# Mean nearest-neighbour distance and density of crystals of two elements from calculation

Calculations with HSE03 in the unnamed plane-wave code supplied the mean nearest-neighbour distance and density shown here for 10 crystals of two elements. Mean atomic mass is not a calculated result but follows from the chemical formula.

<table>
<tr><th>crystal</th><th>structure</th><th>mean nearest-neighbour distance (Å)</th><th>mean atomic mass (u)</th><th>density (g/cm³)</th></tr>
<tr><td>Ti4W5</td><td>P-3m1</td><td>2.60</td><td>123</td><td>12.82</td></tr>
<tr><td>AlPt</td><td>CsCl type</td><td>2.66</td><td>111</td><td>12.78</td></tr>
<tr><td>VMo3</td><td>Immm</td><td>2.68</td><td>85</td><td>9.50</td></tr>
<tr><td>In3Ag5</td><td>Amm2</td><td>2.95</td><td>110</td><td>9.34</td></tr>
<tr><td>TiMo3</td><td>Immm</td><td>2.68</td><td>84</td><td>9.02</td></tr>
<tr><td>NbAs</td><td>I4_1md</td><td>2.61</td><td>84</td><td>8.06</td></tr>
<tr><td>V3Co</td><td>Pm-3n</td><td>2.36</td><td>53</td><td>7.26</td></tr>
<tr><td>AlAg</td><td>CsCl type</td><td>2.80</td><td>67</td><td>6.63</td></tr>
<tr><td>ZnSe</td><td>rock salt</td><td>2.67</td><td>72</td><td>6.30</td></tr>
<tr><td>VAl3</td><td>I4/mmm</td><td>2.64</td><td>33</td><td>3.80</td></tr>
</table>

Ti4W5 has the highest density in the table, at 12.82 g/cm³, and VAl3 the lowest, at 3.80 g/cm³. Across the table, mean atomic mass mostly increases along with density, so a higher density tends to mean a higher mean atomic mass.

For V3Co (density 7.26 g/cm³, mean atomic mass 53 u) and ZnSe (density 6.30 g/cm³, mean atomic mass 72 u), the tendency fails: the higher density belongs to V3Co, yet its mean atomic mass is lower. More room per atom decides the case of ZnSe and V3Co: 19.009 Å³ against 12.103 Å³. With density equal to mean atomic mass over volume per atom, this makes ZnSe the less dense crystal despite its heavier atoms. Of the entries, 3 contain vanadium. Their mean density is 6.85 g/cm³, against 9.28 g/cm³ for the remainder.